### Table of electron affinity and band gap for a set of films that contain nitrogen

The following table gives calculated values for 6 films that contain nitrogen. The electron affinity and band gap were computed with vdW-DF-C09, and all runs were performed with SIESTA. The structures used here were relaxed beforehand with PBEsol.

```
crystal         crystal structure    film  electron affinity (eV)  band gap (eV)
Si3N4(0001)                P6_3/m   4.4 Å                     4.7           1.19
AlGa5N6(10-10)               P31m   4.8 Å                     4.2           1.43
MgGeN2(11-20)                P3m1  16.0 Å                     3.9           0.53
NaSnN(11-20)               P6_3mc   8.3 Å                     2.6           0.65
ScAlN2(11-20)                P3m1   5.0 Å                     2.5           1.78
Ba3GaN3(0001)              P6_3/m  11.4 Å                     1.7           0.68
```

The values of band gap are bounded by those of ScAlN2(11-20) and MgGeN2(11-20), at 1.78 eV and 0.53 eV respectively. Within this set of crystals, the electron affinity gives no reliable indication of the band gap.